Crystals of space group Cm that contain tellurium compared by density and mean nearest-neighbour distance

For 16 crystals of space group Cm that contain tellurium, the density and mean nearest-neighbour distance were calculated with PBE, using CP2K. The results are collected in the table that follows. The mean atomic mass is included for reference. It depends only on the formula and not on any calculation.

```json
[
  {"crystal": "Ag2As2TeSe2S3", "density (g/cm³)": 4.3, "mean atomic mass (u)": 74.7, "mean nearest-neighbour distance (Å)": 2.4381},
  {"crystal": "Ge2BiSbTeSe4", "density (g/cm³)": 5.6, "mean atomic mass (u)": 102.2, "mean nearest-neighbour distance (Å)": 2.6663},
  {"crystal": "GeSnTeS", "density (g/cm³)": 5.3, "mean atomic mass (u)": 87.8, "mean nearest-neighbour distance (Å)": 2.6820},
  {"crystal": "Ge2BiSbTe2Se3", "density (g/cm³)": 5.9, "mean atomic mass (u)": 107.6, "mean nearest-neighbour distance (Å)": 2.6991},
  {"crystal": "MnHg5Te4Se2", "density (g/cm³)": 7.0, "mean atomic mass (u)": 143.9, "mean nearest-neighbour distance (Å)": 2.7219},
  {"crystal": "Ta3Te5Se", "density (g/cm³)": 9.0, "mean atomic mass (u)": 140.0, "mean nearest-neighbour distance (Å)": 2.7241},
  {"crystal": "Cd2Hg2Te3Se", "density (g/cm³)": 6.4, "mean atomic mass (u)": 136.0, "mean nearest-neighbour distance (Å)": 2.7940},
  {"crystal": "TiMoSnTe6", "density (g/cm³)": 6.4, "mean atomic mass (u)": 114.2, "mean nearest-neighbour distance (Å)": 2.8011},
  {"crystal": "GeSnSb2Te3Se2", "density (g/cm³)": 5.7, "mean atomic mass (u)": 108.4, "mean nearest-neighbour distance (Å)": 2.8060},
  {"crystal": "CdHg3Te3Se", "density (g/cm³)": 6.9, "mean atomic mass (u)": 147.0, "mean nearest-neighbour distance (Å)": 2.8065},
  {"crystal": "Hg4Te3Se", "density (g/cm³)": 7.4, "mean atomic mass (u)": 158.0, "mean nearest-neighbour distance (Å)": 2.8093},
  {"crystal": "Ge2BiSbTe4Se", "density (g/cm³)": 6.0, "mean atomic mass (u)": 118.4, "mean nearest-neighbour distance (Å)": 2.8143},
  {"crystal": "Hg2Pb2Te3Se", "density (g/cm³)": 7.2, "mean atomic mass (u)": 159.7, "mean nearest-neighbour distance (Å)": 2.8590},
  {"crystal": "Ge4SnTe5", "density (g/cm³)": 5.8, "mean atomic mass (u)": 104.7, "mean nearest-neighbour distance (Å)": 2.8592},
  {"crystal": "Ge2SnTe3", "density (g/cm³)": 5.8, "mean atomic mass (u)": 107.8, "mean nearest-neighbour distance (Å)": 2.8758},
  {"crystal": "Ge2Bi2Te5", "density (g/cm³)": 6.5, "mean atomic mass (u)": 133.5, "mean nearest-neighbour distance (Å)": 2.8935}
]
```

The density ranges from 4.3 g/cm³ for Ag2As2TeSe2S3 to 9.0 g/cm³ for Ta3Te5Se. Broadly speaking, mean atomic mass and density increase together in this table. The trend fails for GeSnSb2Te3Se2 against Ge2BiSbTe2Se3: GeSnSb2Te3Se2 leads in mean atomic mass (108.4 u against 107.6 u), but its density is lower (5.7 g/cm³ against 5.9 g/cm³). Density is the mean atomic mass divided by the volume per atom. For GeSnSb2Te3Se2 the volume per atom is 31.809 Å³, while for Ge2BiSbTe2Se3 it is 30.510 Å³, and this difference more than offsets the heavier atoms of GeSnSb2Te3Se2, making it the less dense crystal.

Whether all of these crystals can be prepared is not something these calculations can settle, and several of them have so far existed only in theory.